# Crystals that contain lead: calculated effective electron mass and band gap

Each row of the table below is one of 6 crystals that contain lead. The columns give the effective electron mass and band gap, which we calculated with revPBE+D3(BJ) in SIESTA.

```
crystal       structure  electron mass (mₑ)  band gap (eV)
Cs2GePbI6          P4/m               0.169           0.92
Cs2SnPbI4Br2       Pmmm               0.110           0.62
Cs2SnPbIBr5        Pmmm               0.163           0.84
ZnPb3O4            P4mm               0.378           1.35
Cs2SnPbI6        P4/mmm               0.108           0.61
Cs2SnPbI5Br        Pmmm               0.119           0.74
```

In this table, the crystals stood in the same order whether we sorted by effective electron mass or by band gap. No crystal broke the pattern. The 3 crystals that contain bromine had a mean effective electron mass of 0.131 mₑ. For the other crystals the mean was 0.218 mₑ.